Minimum direct gap and lattice parameter a across crystals of space group Fd-3m

WC calculations in Quantum ESPRESSO gave the minimum direct gap and lattice parameter a listed here for 10 crystals of space group Fd-3m.

| crystal | minimum direct gap (eV) | a (Å) |
|---|---|---|
| CO2 | 4.03 | 6.313 |
| Si3N4 | 3.29 | 7.761 |
| GeO2 | 2.75 | 7.950 |
| KAlO2 | 2.95 | 8.024 |
| RbAlO2 | 3.37 | 8.056 |
| TiO2 | 3.36 | 8.335 |
| SnO2 | 1.41 | 8.877 |
| Hf3N4 | 0.99 | 9.009 |
| Sn3N4 | 0.31 | 9.081 |
| Zr3N4 | 0.68 | 9.097 |

In most cases, a crystal with a larger lattice parameter a has a smaller minimum direct gap. One exception is TiO2 compared with GeO2: a larger lattice parameter a (8.335 Å against 7.950 Å), but a larger minimum direct gap (3.36 eV against 2.75 eV). At 9.097 Å, the lattice parameter a of Zr3N4 is the largest in the table. At 6.313 Å, that of CO2 is the smallest.